**Crystals with the half-Heusler structure that contain silicon, calculated Fermi velocity, formation energy and elastic constant C12**

The table lists the Fermi velocity, formation energy and elastic constant C12 of 6 crystals with the half-Heusler structure that contain silicon, calculated with PBE in SIESTA 5.4.2.

| crystal | mean Fermi velocity (×10⁵ m/s) | formation energy (eV/atom) | C12 (GPa) |
|---|---|---|---|
| NiMoSi | 1.96 | 0.04 | 159 |
| PtMoSi | 2.32 | 0.08 | 194 |
| NbNiSi | 3.03 | −0.37 | 140 |
| TaNiSi | 3.74 | −0.32 | 147 |
| CoPtSi | 5.22 | −0.45 | 130 |
| MnHgSi | 5.41 | 0.42 | 80 |

As a rule, a higher Fermi velocity goes with a lower elastic constant C12, though not in every case. An exception: PtMoSi, with Fermi velocity 2.32 ×10⁵ m/s, has an elastic constant C12 of 194 GPa, while NiMoSi, with Fermi velocity 1.96 ×10⁵ m/s, has 159 GPa. So PtMoSi has the higher Fermi velocity, but its elastic constant C12 is higher. The highest elastic constant C12 in the table belongs to PtMoSi (194 GPa), the lowest to MnHgSi (80 GPa).